Films that contain sulfur: calculated electron affinity, ionisation energy and band gap

The electron affinity, ionisation energy and band gap of 10 films that contain sulfur are tabulated below. I obtained them from calculations with PBE+D3, carried out in SIESTA. All structures used here had already been relaxed with PBEsol.

| crystal | crystal structure | film | electron affinity (eV) | ionisation energy (eV) | band gap (eV) |
|---|---|---|---|---|---|
| Rb2S(010) | Pnma | 10.1 Å | 0.4 | 2.3 | 1.947 |
| LiCuS(101) | P4_2/mmc | 12.7 Å | 2.3 | 3.5 | 1.157 |
| Hg5Te4S(100) | Imm2 | 6.8 Å | 3.8 | 5.0 | 1.189 |
| MgHg4S5(100) | I-4m2 | 6.2 Å | 3.9 | 5.2 | 1.293 |
| MgCd4Se4S(100) | Imm2 | 8.5 Å | 3.9 | 5.7 | 1.795 |
| MgCdTeS(11-20) | P3m1 | 8.6 Å | 3.6 | 5.7 | 2.133 |
| ZnCd3Se2S2(11-20) | R3m | 6.2 Å | 3.8 | 5.8 | 2.000 |
| MgZn3HgS5(11-20) | R3m | 3.9 Å | 3.2 | 6.0 | 2.842 |
| Zn5Se2S3(11-20) | R3m | 5.8 Å | 3.2 | 6.1 | 2.811 |
| MgZn3SeS3(010) | Cm | 7.8 Å | 3.2 | 6.2 | 3.009 |

Electron affinity and band gap do not appear to be related in any obvious way here.